Calculated volume per atom and density of elemental crystals

The table below lists the volume per atom and density of 14 elemental crystals, all calculated with revPBE+D4 in VASP 6.6.1.

```
crystal  structure  volume per atom (Å³)  density (g/cm³)
Li             bcc                 20.55              0.6
Mg             hcp                 23.25              1.7
Mg        P6_3/mmc                 23.06              1.8
Cl            Cmce                 26.98              2.2
V              bcc                 13.25              6.4
Zr             hcp                 23.30              6.5
Te          P3_121                 31.36              6.8
Nb             fcc                 18.43              8.4
Fe             hcp                  9.97              9.3
Co           P-3m1                 10.51              9.3
Cu             fcc                 11.26              9.4
Ag             bcc                 17.03             10.5
Bi             bcc                 30.03             11.6
Hf             fcc                 22.45             13.2
```

The highest density in the table belongs to Hf (13.2 g/cm³), the lowest density to Li (0.6 g/cm³). Sorting by density does not bring the volume per atom into any recognisable order. To get the density, take the mean atomic mass in u, divide it by the volume per atom in Å³, and multiply by 1.6605. The result is in g/cm³. V and Zr have nearly the same density (6.4 g/cm³ and 6.5 g/cm³), but clearly different volumes per atom (13.25 Å³ and 23.30 Å³).